### Calculated shear modulus, volume per atom, bulk modulus and transverse speed of sound for crystals that contain tin

Below are the shear modulus, volume per atom, bulk modulus and transverse speed of sound of 8 crystals that contain tin. All values were calculated with SevenNet-0 using SevenNet.

```
crystal     structure  shear modulus (GPa)  volume per atom (Å³)  bulk modulus (GPa)  transverse speed of sound (km/s)
HfSnO4           Cmmm                   85                  12.7               181.6                             3.283
ZrHfSn2O8        P2_1                   82                  12.9               179.0                             3.471
BaCaSn2O6      P4/mmm                   73                  14.0               137.7                             3.471
Ba3Nb2SnO9      P-3m1                   69                  14.6               120.6                             3.264
Sr4GeSnO8        C2/m                   55                  14.4               107.3                             3.147
NaSn2HO5           Cm                   24                  13.7                53.2                             2.267
TiCo2Sn       Heusler                   15                  14.1               163.7                             1.339
AuPdSn8          C222                    8                  25.6                49.3                             0.982
```

As a rough rule here, the higher the transverse speed of sound, the higher the shear modulus. BaCaSn2O6 and HfSnO4 go against this. The transverse speed of sound of BaCaSn2O6 is higher (3.471 km/s versus 3.283 km/s), but its shear modulus, 73 GPa, is lower than the 85 GPa of HfSnO4.